# Calculated minimum direct gaps of crystals that contain sulfur

For 11 crystals that contain sulfur, the minimum direct gaps were calculated with MS2, using GPAW, and are collected in the table below. The crystal structures were relaxed beforehand with r2SCAN. Unlike the other columns, the mean atomic mass comes from the formula alone and was not calculated.

| crystal | mean atomic mass (u) | minimum direct gap (eV) |
|---|---|---|
| LiCSN (R3m) | 16 | 5.219 |
| PbSO3 (P2_1/m) | 57 | 3.503 |
| CuCSN (R3m) | 30 | 2.572 |
| Na2SrPbS4 (I-42m) | 59 | 2.203 |
| AlCdS2Cl (P2/m) | 48 | 2.042 |
| Sc2GaInS6 (R3) | 47 | 1.994 |
| VCu3SeS3 (R3m) | 52 | 1.539 |
| Ag3SBr (R32) | 87 | 1.209 |
| Cd3Pb3SeS5 (P3m1) | 100 | 1.001 |
| GaAgTeS (I2_12_12_1) | 84 | 0.872 |
| Zn3TeSeS (P3m1) | 72 | 0.632 |

On the whole, the mean atomic mass and the minimum direct gap move in opposite directions: where the mean atomic mass is higher, the minimum direct gap is mostly smaller. An exception can be seen in PbSO3 and Sc2GaInS6. With a mean atomic mass of 57 u against 47 u, PbSO3 has the higher mean atomic mass, and still its minimum direct gap is larger: 3.503 eV against 1.994 eV for Sc2GaInS6.

Averaged over the 3 crystals that contain selenium, the minimum direct gap comes to 1.057 eV, compared with 2.452 eV for the rest. With 5.219 eV, the minimum direct gap of LiCSN is the largest in the table. The minimum direct gap of Zn3TeSeS, 0.632 eV, is the smallest.

The calculations say nothing about whether all of these crystals can be made. Some of them have so far only been described on paper.